Band gap and effective hole mass for a set of crystals that contain lithium

This table gives band gap and effective hole mass for 10 crystals that contain lithium. None of these values are measured. They come from mBJ calculations carried out in VASP 6.6.1. Before these calculations, the structures were relaxed with a different method, r2SCAN.

```json
[
  {"crystal": "Li4GeCO6", "structure": "C2", "band gap (eV)": 6.7, "hole mass (mₑ)": 2.71},
  {"crystal": "Li8GeSnO8", "structure": "Amm2", "band gap (eV)": 5.2, "hole mass (mₑ)": 1.92},
  {"crystal": "Li3Cu5O4", "structure": "C2", "band gap (eV)": 1.6, "hole mass (mₑ)": 1.44},
  {"crystal": "CsLiZnF4", "structure": "P4/mmm", "band gap (eV)": 6.8, "hole mass (mₑ)": 2.27},
  {"crystal": "Li2BiSbO4", "structure": "Pmma", "band gap (eV)": 0.9, "hole mass (mₑ)": 0.58},
  {"crystal": "LiTa2AgSe6", "structure": "R3", "band gap (eV)": 0.9, "hole mass (mₑ)": 0.81},
  {"crystal": "Li7VO6", "structure": "R3", "band gap (eV)": 2.9, "hole mass (mₑ)": 1.42},
  {"crystal": "Li2CdSnS4", "structure": "Pmn2_1", "band gap (eV)": 3.2, "hole mass (mₑ)": 0.92},
  {"crystal": "NaLiB2C2", "structure": "P-6m2", "band gap (eV)": 2.0, "hole mass (mₑ)": 1.48},
  {"crystal": "LiNbO2", "structure": "P6_3/mmc", "band gap (eV)": 1.9, "hole mass (mₑ)": 0.79}
]
```

The band gap and the effective hole mass tend to go together in this table: a larger band gap usually comes with a larger effective hole mass. The trend does not hold for Li2CdSnS4 and Li3Cu5O4. The band gap is 3.2 eV for Li2CdSnS4 and 1.6 eV for Li3Cu5O4, while the effective hole mass is 0.92 mₑ and 1.44 mₑ respectively, so the effective hole mass of Li2CdSnS4 is smaller.